# Films that contain lithium: density of states near the Fermi level, mean nearest-neighbour distance, surface energy and work function

Here we compare density of states near the Fermi level, mean nearest-neighbour distance, surface energy and work function for 11 films that contain lithium. The values come from calculations with r2SCAN, run in the unnamed code.

```json
[
  {"crystal": "CaLi2(10-10)", "crystal structure": "P6_3/mmc", "film": "5.3 Å", "DOS within 0.2 eV of the Fermi level (states/eV per atom)": 0.7, "mean nearest-neighbour distance (Å)": 3.1718, "surface energy (J/m²)": 0.5, "work function (eV)": 2.8},
  {"crystal": "Li7Sn2(100)", "crystal structure": "Cmmm", "film": "9.7 Å", "DOS within 0.2 eV of the Fermi level (states/eV per atom)": 0.2, "mean nearest-neighbour distance (Å)": 2.7102, "surface energy (J/m²)": 0.5, "work function (eV)": 2.8},
  {"crystal": "LiGaAu(110)", "crystal structure": "half-Heusler", "film": "10.6 Å", "DOS within 0.2 eV of the Fermi level (states/eV per atom)": 0.4, "mean nearest-neighbour distance (Å)": 2.5563, "surface energy (J/m²)": 0.7, "work function (eV)": 3.5},
  {"crystal": "LiAg(110)", "crystal structure": "CsCl type", "film": "6.7 Å", "DOS within 0.2 eV of the Fermi level (states/eV per atom)": 0.3, "mean nearest-neighbour distance (Å)": 2.6563, "surface energy (J/m²)": 0.7, "work function (eV)": 3.5},
  {"crystal": "Li2PtSb(110)", "crystal structure": "F-43m", "film": "18.0 Å", "DOS within 0.2 eV of the Fermi level (states/eV per atom)": 0.3, "mean nearest-neighbour distance (Å)": 2.6536, "surface energy (J/m²)": 0.7, "work function (eV)": 4.1},
  {"crystal": "Li2GaAu(110)", "crystal structure": "F-43m", "film": "4.4 Å", "DOS within 0.2 eV of the Fermi level (states/eV per atom)": 0.2, "mean nearest-neighbour distance (Å)": 2.5612, "surface energy (J/m²)": 0.7, "work function (eV)": 3.2},
  {"crystal": "LiAl3(111)", "crystal structure": "Cu3Au type", "film": "20.9 Å", "DOS within 0.2 eV of the Fermi level (states/eV per atom)": 0.4, "mean nearest-neighbour distance (Å)": 2.8033, "surface energy (J/m²)": 0.9, "work function (eV)": 4.0},
  {"crystal": "LiTiO2(100)", "crystal structure": "I4_1/amd", "film": "6.1 Å", "DOS within 0.2 eV of the Fermi level (states/eV per atom)": 0.2, "mean nearest-neighbour distance (Å)": 1.9699, "surface energy (J/m²)": 1.1, "work function (eV)": 2.2},
  {"crystal": "Li2Ga4PtRh(10-10)", "crystal structure": "R-3m", "film": "6.3 Å", "DOS within 0.2 eV of the Fermi level (states/eV per atom)": 0.4, "mean nearest-neighbour distance (Å)": 2.5557, "surface energy (J/m²)": 1.2, "work function (eV)": 4.2},
  {"crystal": "LiOsO3(11-20)", "crystal structure": "R-3c", "film": "5.1 Å", "DOS within 0.2 eV of the Fermi level (states/eV per atom)": 0.6, "mean nearest-neighbour distance (Å)": 1.8619, "surface energy (J/m²)": 1.4, "work function (eV)": 5.1},
  {"crystal": "LiC6(10-10)", "crystal structure": "P6/mmm", "film": "3.7 Å", "DOS within 0.2 eV of the Fermi level (states/eV per atom)": 0.2, "mean nearest-neighbour distance (Å)": 1.4628, "surface energy (J/m²)": 3.8, "work function (eV)": 6.4}
]
```

Compare the two ends. LiC6(10-10) shows the largest work function, 6.4 eV. LiTiO2(100) shows the smallest work function, 2.2 eV. Crystals with a higher surface energy mostly have a larger work function as well. The trend is not strict. Not every crystal fits. LiTiO2(100) has a higher surface energy than LiGaAu(110) (1.1 J/m² against 0.7 J/m²), but a smaller work function (2.2 eV against 3.5 eV).